### The density, lattice parameter c and lattice parameter b of crystals of space group Pna2_1 that contain nitrogen

For 9 crystals of space group Pna2_1 that contain nitrogen, we collect here the density, lattice parameter c and lattice parameter b as calculated with PBEsol using VASP.

| crystal | density (g/cm³) | c (Å) | b (Å) |
|---|---|---|---|
| ScInN2 | 5.27 | 5.49 | 7.052 |
| MgSnN2 | 5.10 | 5.48 | 6.882 |
| ZnSnN2 | 6.57 | 5.47 | 6.719 |
| ScGaN2 | 4.68 | 5.13 | 6.804 |
| GaAlN2 | 4.75 | 5.10 | 6.286 |
| ZnSiN2 | 4.91 | 5.03 | 6.241 |
| MgSiN2 | 3.13 | 4.99 | 6.470 |
| ScAlN2 | 3.47 | 4.83 | 6.838 |
| BeSiN2 | 3.24 | 4.68 | 5.744 |

The density spans from 3.13 g/cm³ for MgSiN2 up to 6.57 g/cm³ for ZnSnN2. There is a general trend for the density to be higher where the lattice parameter c is larger.

Not every crystal follows this pattern. Compare ScGaN2 and ZnSiN2, whose lattice parameter c values are 5.13 Å and 5.03 Å, respectively. Although the lattice parameter c of ScGaN2 is larger, its density (4.68 g/cm³) is lower than that of ZnSiN2 (4.91 g/cm³). The 3 crystals that contain silicon have a mean density of 3.76 g/cm³, compared with 4.97 g/cm³ for the rest.